# Point defects in crystals that contain nitrogen compared by gap between filled and empty levels and maximum atomic spin moment

The following table gives calculated gap between filled and empty levels and maximum atomic spin moment for 10 point defects in crystals that contain nitrogen. The calculations used PBE and were carried out in CP2K. Keep in mind that the geometries come from an earlier relaxation with PBEsol.

```
crystal   crystal structure                                                                 defect  gap between filled and empty levels (eV)  max. spin moment of an atom (μB)
BN                   Cmc2_1  Si-doped, +1.6% biaxial strain in the (11-20) plane, cell of 32 atoms                                     0.152                             0.354
GaAlN2                P-4m2                                           Ga vacancy, cell of 31 atoms                                     0.507                             0.705
ScAl2N3                P3m1                                           Sc vacancy, cell of 23 atoms                                     0.087                             0.832
Si2GeN4                  Cc                                             Al-doped, cell of 28 atoms                                     0.000                             0.137
YAl4GaN6                 Cm                                       N interstitial, cell of 37 atoms                                     0.000                             0.609
Si3N4                  P31c                              N vacancy (site 2 of 4), cell of 27 atoms                                     0.000                             0.312
Ge3Sn3N8                P-6                                              C-doped, cell of 28 atoms                                     0.456                             0.810
Si5GeN8                  Pm                              N vacancy (site 2 of 8), cell of 27 atoms                                     0.705                             0.630
Al2GaN3                P3m1                                             Hg-doped, cell of 48 atoms                                     0.000                             0.304
Zr3N4                 I-43d                                           Zr vacancy, cell of 27 atoms                                     0.000                             0.551
```

Averaged over the 3 crystals that contain germanium, the gap between filled and empty levels is 0.387 eV, compared with 0.107 eV for the remaining crystals. In most rows, a larger gap between filled and empty levels is paired with a larger maximum atomic spin moment. Treat this as a tendency, not a rule. The N vacancy in Si5GeN8 and the Sc vacancy in ScAl2N3 go against this tendency. The gap between filled and empty levels of the N vacancy in Si5GeN8 (0.705 eV) is larger than that of the Sc vacancy in ScAl2N3 (0.087 eV), yet its maximum atomic spin moment (0.630 μB) is smaller than the maximum atomic spin moment of the Sc vacancy in ScAl2N3 (0.832 μB).